Values of defect formation energy, maximum shift of a host atom and outward shift of the neighbours across point defects in crystals that contain arsenic

This table holds the defect formation energy, maximum shift of a host atom and outward shift of the neighbours for 11 point defects in crystals that contain arsenic. None of it is measured: the numbers were computed with r2SCAN, using VASP.

| crystal | crystal structure | defect | defect formation energy (eV) | max. shift of a host atom (Å) | mean outward shift of neighbours (Å) |
|---|---|---|---|---|---|
| In2BAsP2 | I-4m2 | As-on-B antisite, cell of 30 atoms | -0.904 | 0.5 | 0.463 |
| Ga5Sb3As2 | R3m | As-on-Sb antisite (site 1 of 3), cell of 30 atoms | -0.473 | 0.1 | -0.133 |
| Ta2Nb2AsP3 | Cm | As-on-P antisite (site 2 of 3), cell of 24 atoms | 0.783 | 0.0 | 0.042 |
| Ga4In2As3P3 | Cm | As-on-In antisite (next to 4 As), cell of 24 atoms | 1.904 | 0.1 | -0.007 |
| Al5InSb3As3 | P3m1 | Al-on-Sb antisite (site 1 of 3), cell of 36 atoms | 2.724 | 0.1 | -0.065 |
| BAs | – | B vacancy, sheet, cell of 31 atoms | 2.945 | 0.1 | -0.096 |
| AlGa3In2As6 | Cm | Al-on-As antisite (site 6 of 6), cell of 24 atoms | 3.221 | 0.1 | 0.051 |
| Al2Ga4As3P3 | P3m1 | Al-on-P antisite (site 3 of 3), cell of 36 atoms | 3.452 | 0.2 | 0.123 |
| CaBe2As2 | P-3m1 | As vacancy, cell of 44 atoms | 4.184 | 0.3 | 0.038 |
| Ta2Nb4AsP5 | Cm | Nb vacancy (site 2 of 4), cell of 35 atoms | 4.519 | 0.1 | -0.010 |
| Al2AsP | P3m1 | Al vacancy (site 5 of 6), cell of 47 atoms | 5.069 | 0.3 | 0.082 |

The highest defect formation energy belongs to the Al vacancy in Al2AsP, with 5.069 eV, and the lowest defect formation energy to the As-on-B antisite in In2BAsP2, with -0.904 eV. We see no clear connection between the defect formation energy and the maximum shift of a host atom in these crystals. Averaged over the 4 crystals that contain aluminium, the defect formation energy is 3.617 eV, compared with 1.851 eV for the remaining ones.